# Calculated values of formation energy, density, Young's modulus and bulk modulus for crystals of space group Cmmm that contain oxygen

This table collects our PBEsol results for the formation energy, density, Young's modulus and bulk modulus of 10 crystals of space group Cmmm that contain oxygen. We run all calculations in the unnamed plane-wave code.

| crystal | formation energy (eV/atom) | density (g/cm³) | Young's modulus (GPa) | bulk modulus (GPa) |
|---|---|---|---|---|
| Ba3Ti2TaO9 | −3.183 | 7.14 | 275 | 177.7 |
| LuWO4 | −2.647 | 9.41 | 202 | 201.2 |
| LaWO4 | −2.537 | 7.52 | 136 | 173.3 |
| NbWO4 | −2.256 | 8.34 | 327 | 279.0 |
| SiGeO4 | −2.243 | 5.29 | 412 | 261.8 |
| VPO4 | −2.104 | 4.70 | 380 | 263.7 |
| MgZnO2 | −2.037 | 4.09 | 92 | 120.8 |
| WMo2O9 | −1.993 | 4.83 | 274 | 176.0 |
| FeTeO4 | −1.036 | 5.98 | 193 | 169.4 |
| RhIrO4 | −0.912 | 9.57 | 278 | 280.4 |

Sorting the rows by Young's modulus shows that the bulk modulus mostly grows along with it, so a higher Young's modulus tends to mean a higher bulk modulus. SiGeO4 and RhIrO4 go against this tendency. The Young's modulus of SiGeO4 is higher (412 GPa against 278 GPa), yet its bulk modulus is lower (261.8 GPa against 280.4 GPa).